For 9 films that contain iron, the mean nearest-neighbour distance and surface energy were calculated with SevenNet-0 in SevenNet. The values are given below.

```
crystal      crystal structure    film  mean nearest-neighbour distance (Å)  surface energy (J/m²)
Fe3Pt(111)          Cu3Au type   4.3 Å                                2.509                    1.5
Fe3Co(010)                Cmmm   6.0 Å                                2.420                    1.6
MnFe6(100)                C2/m  13.3 Å                                2.413                    1.8
FeSiGe(010)               Ima2   8.5 Å                                2.345                    1.0
Cr3Fe4(100)               C2/m  12.4 Å                                2.315                    2.4
FeAs4(001)                C2/c  20.7 Å                                2.302                    0.7
FeP4(001)                 C2/c  19.2 Å                                2.186                    0.4
Fe2B(101)               I4/mcm   4.8 Å                                2.111                    3.1
FeCoB2(010)               Amm2   8.6 Å                                1.946                    2.3
```

The surface energy is of no clear help in judging the mean nearest-neighbour distance for these crystals.